### Calculated longitudinal speed of sound and shear modulus for crystals that contain calcium

For 11 crystals that contain calcium, the longitudinal speed of sound and shear modulus were calculated with PBEsol, using the unnamed code. The results are given in the following table.

```
crystal,longitudinal speed of sound (km/s),shear modulus (GPa)
Ca3GeP (Pm-3m),5.278,23.1
Ca6SeS5 (P-62m),6.160,37.5
SrCa2Ga3Ge3H3 (R3),4.860,42.7
CaCu2SiSeS3 (Cm),4.898,19.1
CaMg2ZnCd2Se6 (Cm),3.811,11.4
Ca2ScBiO6 (R-3),6.293,67.6
Sr2CaGa3Si3H3 (R3),5.377,45.1
CaIn2Te4 (I-4),2.175,6.0
Ca4Cl5F3 (Pm),4.216,13.6
CaCo2O6 (P-31m),6.710,52.6
CaMgCdO3 (C2/m),5.856,33.4
```

The highest shear modulus in the table is that of Ca2ScBiO6, at 67.6 GPa, and the lowest is that of CaIn2Te4, at 6.0 GPa. In general, the shear modulus is higher where the longitudinal speed of sound is higher. Ca3GeP and SrCa2Ga3Ge3H3 do not follow the tendency. The longitudinal speed of sound is 5.278 km/s for Ca3GeP and 4.860 km/s for SrCa2Ga3Ge3H3, so higher for Ca3GeP, while the shear modulus of Ca3GeP (23.1 GPa) is lower than that of SrCa2Ga3Ge3H3 (42.7 GPa). The mean shear modulus is 51.2 GPa among the 3 crystals that contain oxygen and 24.8 GPa among the remainder.